For 8 crystals that contain nickel, the table gives the density of states near the Fermi level and Fermi velocity calculated with r2SCAN in Quantum ESPRESSO 7.5. Before these calculations, all structures were relaxed with PBEsol. Unlike the other columns, the mean atomic mass comes directly from the formula.

| crystal | structure | mean atomic mass (u) | DOS within 0.2 eV of the Fermi level (states/eV per atom) | mean Fermi velocity (×10⁵ m/s) |
|---|---|---|---|---|
| FeNi2 | CdI2 type | 57.7 | 0.76 | 4.15 |
| AlNi | CsCl type | 42.8 | 0.38 | 7.61 |
| NiSi | rock salt | 43.4 | 0.54 | 8.79 |
| NiSi | zinc blende | 43.4 | 0.45 | 9.12 |
| Fe2NiPt | I4/mmm | 91.4 | 0.56 | 5.20 |
| Ni2Pd | CdI2 type | 74.6 | 1.34 | 2.94 |
| NiSi | NiAs type | 43.4 | 0.40 | 7.58 |
| NiSi2 | fluorite | 38.3 | 0.27 | 7.22 |

The highest density of states near the Fermi level in the table belongs to Ni2Pd (1.34 states/eV per atom), the lowest to NiSi2 (0.27 states/eV per atom). The table shows a tendency for a higher mean atomic mass to go along with a higher density of states near the Fermi level. Compared with FeNi2, Fe2NiPt has the higher mean atomic mass (91.4 u against 57.7 u), yet its density of states near the Fermi level, at 0.56 states/eV per atom against 0.76 states/eV per atom, is lower. Of the crystals in the table, 4 contain silicon. Their mean density of states near the Fermi level is 0.42 states/eV per atom, while the remaining ones average 0.76 states/eV per atom.